**Computed values of volume per atom and density: crystals that contain indium**

Calculations with PET-OMAD-S in UPET gave the volume per atom and density shown here for 9 crystals that contain indium.

| crystal | structure | volume per atom (Å³) | density (g/cm³) |
|---|---|---|---|
| Al3In3As2P4 | Cm | 23.665 | 4.1 |
| Al5InSb6 | P31m | 29.895 | 4.5 |
| AlIn5AsP5 | P3m1 | 24.971 | 4.6 |
| AlGa2In3As3P3 | Cm | 24.074 | 4.8 |
| Ga3In2SbAs4 | R3m | 26.092 | 5.5 |
| LiInSe2 | P4/mmm | 21.004 | 5.5 |
| GaIn2Sb3 | Cc | 32.432 | 5.7 |
| Sr2NbInO6 | Fm-3m | 13.566 | 5.9 |
| InBi | P4/nmm | 29.032 | 9.3 |

Of all entries, InBi has the highest density, 9.3 g/cm³, and Al3In3As2P4 the lowest density, 4.1 g/cm³. Between density and volume per atom there is no evident correlation here. Dividing the mean atomic mass (u) by the volume per atom (Å³) and multiplying by 1.6605 gives the density in g/cm³. Splitting the table into the 4 crystals that contain aluminium and the rest gives a mean density of 4.5 g/cm³ for the first group and 6.4 g/cm³ for the second. Whether each of these crystals can be synthesized is not established by these calculations, and some are known only as hypothetical structures.